Results for crystals that contain antimony: density and volume per atom

The following table gives calculated values of the density and volume per atom for 7 crystals that contain antimony. All calculations were carried out with PBEsol in Quantum ESPRESSO 7.5.

```
crystal              density (g/cm³)  volume per atom (Å³)
ScSbS2 (C2/c)                   4.17                22.957
Al3Sb2N (P3m1)                  4.19                22.376
AlSb (wurtzite)                 4.24                29.098
Al3In2Sb2As3 (R3m)              4.73                27.340
AlGa3Sb3P (Pm)                  4.98                26.369
Ga4SbAs3 (R3m)                  5.38                24.121
Ni4CuAgSnSb (I-4m2)             9.93                13.523
```

The density ranged from 4.17 g/cm³ for ScSbS2 to 9.93 g/cm³ for Ni4CuAgSnSb. The density and the volume per atom did not show any clear connection here. The density of a crystal is its mean atomic mass divided by its volume per atom. With the mass in u and the volume in Å³, the quotient was multiplied by 1.6605 to express it in g/cm³. Averaged over the 4 crystals that contain aluminium, the density came to 4.54 g/cm³, against 6.49 g/cm³ for the remaining crystals.